## Calculated formation energy and mean nearest-neighbour distance of crystals that contain hafnium

The table collects the calculated formation energy and mean nearest-neighbour distance of 7 crystals that contain hafnium, obtained with MACE-MPA-0+D3(BJ) as implemented in MACE.

```
crystal       structure  formation energy (eV/atom)  mean nearest-neighbour distance (Å)
SrHfO3           I4/mcm                      -3.646                                2.185
ZrHfSe2S2            Cm                      -1.521                                2.578
Hf3PtSe5S3         P3m1                      -1.259                                2.562
BaCaHf2O6         I-42m                      -3.592                                2.192
HfS2             Pca2_1                      -1.580                                2.482
CsLaHf2O6          Amm2                      -3.463                                2.208
Zr3Hf3Ti2O16         C2                      -3.557                                1.984
```

The highest formation energy in the table is found for Hf3PtSe5S3 (-1.259 eV/atom), and the lowest formation energy for SrHfO3 (-3.646 eV/atom). A broad positive relation between mean nearest-neighbour distance and formation energy is seen: the crystals with a larger mean nearest-neighbour distance mostly show a higher formation energy. An exception to this tendency is provided by SrHfO3 and Zr3Hf3Ti2O16: SrHfO3 has the larger mean nearest-neighbour distance of the two (2.185 Å against 1.984 Å), yet its formation energy (-3.646 eV/atom) is lower than that of Zr3Hf3Ti2O16 (-3.557 eV/atom). The 3 crystals that contain sulfur have a mean formation energy of -1.453 eV/atom, compared with -3.564 eV/atom for the remaining crystals.